### The calculated density of states near the Fermi level and net spin moment per atom of a set of crystals that contain ruthenium

Using PBEsol in Quantum ESPRESSO, we calculated the density of states near the Fermi level and net spin moment per atom of 10 crystals that contain ruthenium, and the results are collected in the table below. The crystal structures had already been relaxed with PBE before these calculations were made. Mean atomic masses come straight from the formulae rather than from the calculations.

```
crystal  structure  DOS within 0.2 eV of the Fermi level (states/eV per atom)  mean atomic mass (u)  net moment per atom (μB)
Co2IrRu     P4/mmm                                                      1.272                   103                       0.5
CoRu7         Pmmm                                                      1.176                    96                       0.2
Ru4SiGe      P-6m2                                                      1.406                    84                       0.2
CoRu          P3m1                                                      1.119                    80                       0.7
Co5Ru3        Pmm2                                                      1.144                    75                       0.8
Sr2RuO4     I4/mmm                                                      0.492                    49                       0.0
SrRuO3      I4/mcm                                                      0.506                    47                       0.3
RuBC         P-6m2                                                      0.859                    41                       0.2
CaRuO3      I4/mcm                                                      0.619                    38                       0.3
MgRuO3         R-3                                                      0.870                    35                       0.0
```

Ru4SiGe has the highest density of states near the Fermi level in the table, 1.406 states/eV per atom, and Sr2RuO4 the lowest density of states near the Fermi level, 0.492 states/eV per atom. The mean atomic mass and the density of states near the Fermi level move together for most of these crystals, a higher mean atomic mass generally coming with a higher density of states near the Fermi level. The comparison of Sr2RuO4 with MgRuO3 goes against the trend. With 49 u to 35 u, Sr2RuO4 has the higher mean atomic mass, but with 0.492 states/eV per atom to 0.870 states/eV per atom, its density of states near the Fermi level is the lower of the two.